For 6 crystals of space group I4/m that contain oxygen, we calculated the band gaps with PBEsol, running GPAW. Here is what came out. All geometries come from an earlier relaxation with LDA. The mean atomic mass is given by the formula of each crystal and is not an output of the calculations.

| crystal | band gap (eV) | mean atomic mass (u) |
|---|---|---|
| Sr2HfTiO6 | 2.84 | 50 |
| Sr2TiSnO6 | 3.27 | 44 |
| Sr2HfSnO6 | 4.42 | 57 |
| Sr2ZrRuO6 | 0.00 | 46 |
| AlFeBi2O6 | 0.00 | 60 |
| TiSnPb2O6 | 2.28 | 68 |

If we take only the 3 crystals that contain tin, their mean band gap is 3.32 eV, while the rest of the table averages 0.95 eV. Knowing the band gap of a crystal in this table tells us little about its mean atomic mass.